## Crystals that contain rhodium: calculated volume per atom and Fermi velocity

This memo covers 6 crystals that contain rhodium. For each one the table gives the volume per atom and Fermi velocity, calculated with r2SCAN-L in VASP 6.6.1.

| crystal | structure | volume per atom (Å³) | mean Fermi velocity (×10⁵ m/s) |
|---|---|---|---|
| MnCoRhGe | F-43m | 12.948 | 6.217 |
| NbRh3 | Cu3Au type | 14.710 | 5.032 |
| TiRh | P4/mmm | 14.915 | 3.465 |
| AuRh3 | Cmmm | 14.983 | 3.010 |
| Pt3Rh | Cu3Au type | 15.276 | 3.276 |
| Pt3Rh | Cmmm | 15.288 | 3.137 |

- In general, a higher Fermi velocity goes with a smaller volume per atom in this set, with some exceptions.
- One exception is Pt3Rh (Cu3Au type): its Fermi velocity is higher than that of AuRh3 (3.276 ×10⁵ m/s against 3.010 ×10⁵ m/s), yet its volume per atom is larger (15.276 Å³ against 14.983 Å³).
- I find the largest volume per atom for Pt3Rh (Cmmm), 15.288 Å³, and the smallest volume per atom for MnCoRhGe, 12.948 Å³.